The calculations used PBEsol in GPAW and cover 13 crystals that contain lead. For each, the table gives the volume per atom and minimum direct gap.

```
crystal       structure  volume per atom (Å³)  minimum direct gap (eV)
HfTi2Pb3O9           Pm                 13.08                     2.16
Sn2PbTe2Se         P3m1                 30.00                     0.17
Cs2SnPbCl6         P4/m                 33.66                     1.28
Ba3Pb2         P4_32_12                 39.69                     0.47
PbSe        zinc blende                 38.89                     1.02
Ca3PbO4            C2/m                 14.56                     2.62
KPbIBrCl           Pmmm                 40.99                     1.12
K2SnPbF6         P4/mmm                 20.82                     1.91
PbF2         P2_12_12_1                 17.71                     4.20
Nb2SnPb3O9        P-3m1                 15.08                     1.50
HgPb2S3            P3m1                 30.71                     0.47
CaHf2PbO6          Pmm2                 13.98                     3.24
ZrSnPb2O6          I4mm                 13.96                     2.57
```

KPbIBrCl shows the largest volume per atom, 40.99 Å³. At the other end, HfTi2Pb3O9 has the smallest volume per atom, 13.08 Å³. Crystals with a larger volume per atom tend to have a smaller minimum direct gap. The tendency does not hold for KPbIBrCl and Sn2PbTe2Se. Although KPbIBrCl has a larger volume per atom, 40.99 Å³ compared with 30.00 Å³, its minimum direct gap of 1.12 eV is larger than the 0.17 eV of Sn2PbTe2Se. The comparison of PbF2 with HfTi2Pb3O9 also departs from the tendency. The volume per atom is 17.71 Å³ for PbF2 and 13.08 Å³ for HfTi2Pb3O9, so it is larger for PbF2. The minimum direct gap of PbF2, 4.20 eV, is nonetheless larger than the 2.16 eV obtained for HfTi2Pb3O9.